Electron affinity, ionisation energy and minimum direct gap calculated for films with (100) faces

Below are the calculated electron affinity, ionisation energy and minimum direct gap of 16 films with (100) faces. All values come from PBE calculations in GPAW. Before these calculations, all structures had been relaxed with PBEsol.

<table>
<tr><th>crystal</th><th>crystal structure</th><th>film</th><th>electron affinity (eV)</th><th>ionisation energy (eV)</th><th>minimum direct gap (eV)</th></tr>
<tr><td>ZnO(100)</td><td>P4_2/mnm</td><td>11.0 Å</td><td>4.6</td><td>5.638</td><td>1.02</td></tr>
<tr><td>ZnGeN2(100)</td><td>Pna2_1</td><td>8.2 Å</td><td>4.3</td><td>5.503</td><td>1.25</td></tr>
<tr><td>In2CuPS2(100)</td><td>I-4m2</td><td>8.0 Å</td><td>4.5</td><td>4.786</td><td>0.39</td></tr>
<tr><td>Si3GeC2(100)</td><td>Imm2</td><td>6.4 Å</td><td>4.7</td><td>5.039</td><td>0.56</td></tr>
<tr><td>Si3GeSn2(100)</td><td>Imm2</td><td>4.1 Å, H-capped</td><td>3.3</td><td>4.779</td><td>1.50</td></tr>
<tr><td>IrSbTe(100)</td><td>Pca2_1</td><td>12.8 Å</td><td>4.6</td><td>4.766</td><td>0.40</td></tr>
<tr><td>ZrHfO4(100)</td><td>Pmmn</td><td>7.1 Å</td><td>2.2</td><td>5.775</td><td>3.60</td></tr>
<tr><td>ZrSiO4(100)</td><td>I-4m2</td><td>5.6 Å</td><td>2.6</td><td>5.836</td><td>3.31</td></tr>
<tr><td>Al4GaP5(100)</td><td>I-4</td><td>17.3 Å</td><td>4.7</td><td>5.561</td><td>1.18</td></tr>
<tr><td>Zr4As4C(100)</td><td>I4/mmm</td><td>9.3 Å</td><td>4.2</td><td>4.407</td><td>0.26</td></tr>
<tr><td>GaNO4(100)</td><td>I-4</td><td>6.8 Å</td><td>4.3</td><td>6.799</td><td>2.53</td></tr>
<tr><td>Ga2InAs2P(100)</td><td>I-4m2</td><td>4.0 Å</td><td>3.8</td><td>4.970</td><td>1.20</td></tr>
<tr><td>AlGa2P3(100)</td><td>I-4m2</td><td>3.9 Å</td><td>3.7</td><td>5.740</td><td>2.12</td></tr>
<tr><td>Si5Ge(100)</td><td>I-4m2</td><td>3.9 Å, H-capped</td><td>2.8</td><td>4.991</td><td>2.19</td></tr>
<tr><td>NbNO(100)</td><td>I4_1md</td><td>5.9 Å</td><td>4.9</td><td>6.203</td><td>1.29</td></tr>
<tr><td>Zn2HgTe2Se(100)</td><td>Imm2</td><td>6.4 Å</td><td>3.8</td><td>5.129</td><td>1.32</td></tr>
</table>

As a tendency, the electron affinity is smaller for the crystals with a larger minimum direct gap. The tendency fails for NbNO(100) and Zr4As4C(100). Although NbNO(100) has the larger minimum direct gap, 1.29 eV against 0.26 eV, its electron affinity of 4.9 eV is larger than the 4.2 eV of Zr4As4C(100).